# Calculated values of mean nearest-neighbour distance, density of states near the Fermi level and formation energy: crystals that contain gold

Calculated mean nearest-neighbour distance, density of states near the Fermi level and formation energy are given below for 10 crystals that contain gold. All values were obtained with TM using VASP.

```
crystal,mean nearest-neighbour distance (Å),DOS within 0.2 eV of the Fermi level (states/eV per atom),formation energy (eV/atom)
TaAu (P4/nmm),2.8188,1.01,-0.053
VAu (P4/nmm),2.6618,0.75,-0.009
AuPd2Sn (P4/mmm),2.8330,0.61,-0.440
ZrAu (P4/nmm),2.8666,0.53,-0.528
TiAu (P4/nmm),2.7196,0.51,-0.421
AuSn4 (I4_1/a),2.8739,0.49,-0.117
AuSn4 (Ccce),2.8525,0.44,-0.160
NiCuAu2Sn2 (Immm),2.6623,0.42,-0.147
MgAuSb (half-Heusler),2.7855,0.17,-0.351
MgAuP (P4/nmm),2.6160,0.09,-0.219
```

The formation energy is highest for VAu, at −0.009 eV/atom, and lowest for ZrAu, at −0.528 eV/atom. The formation energy shows no obvious dependence on the mean nearest-neighbour distance across the table. A similar mean nearest-neighbour distance does not guarantee a similar formation energy: ZrAu and AuSn4 (I4_1/a) have a mean nearest-neighbour distance of 2.8666 Å and 2.8739 Å, but a formation energy of −0.528 eV/atom and −0.117 eV/atom.